Notes on films that contain indium: electron affinity and minimum direct gap

The table below covers 9 films that contain indium. Its columns give the electron affinity and minimum direct gap. None of these values was measured. They come from HSE06 calculations in VASP 6.6.1. The geometry of each crystal was relaxed earlier, using r2SCAN.

| crystal | crystal structure | film | electron affinity (eV) | minimum direct gap (eV) |
|---|---|---|---|---|
| InN(110) | zinc blende | 10.6 Å | 4.73 | 1.088 |
| AlGa3InP5(11-20) | R3m | 5.9 Å | 4.70 | 1.327 |
| GaInAs2(11-20) | R3m | 6.2 Å | 4.40 | 1.280 |
| GaInSb2(11-20) | R3m | 6.8 Å | 4.34 | 1.017 |
| GaIn2Sb3(010) | Imm2 | 6.8 Å | 4.23 | 0.988 |
| Al2InSb3(100) | I-4m2 | 8.9 Å | 3.80 | 1.675 |
| ScInO3(11-20) | P3m1 | 6.7 Å | 2.83 | 3.388 |
| Sc5InN6(100) | C2/m | 6.8 Å | 2.36 | 1.932 |
| YScInN3(010) | Imm2 | 7.1 Å | 2.07 | 2.540 |

Compare the minimum direct gap with the electron affinity. On the whole, a larger minimum direct gap comes with a smaller electron affinity. The tendency does not always hold. For AlGa3InP5(11-20) the minimum direct gap is 1.327 eV, for GaIn2Sb3(010) it is 0.988 eV. The electron affinity of AlGa3InP5(11-20) is 4.70 eV, which is larger than the 4.23 eV of GaIn2Sb3(010). Among the crystals that contain scandium, 3 in all, the mean minimum direct gap is 2.620 eV. Among the others it is 1.229 eV. Of all crystals here, ScInO3(11-20) has the largest minimum direct gap: 3.388 eV. GaIn2Sb3(010) has the smallest minimum direct gap: 0.988 eV.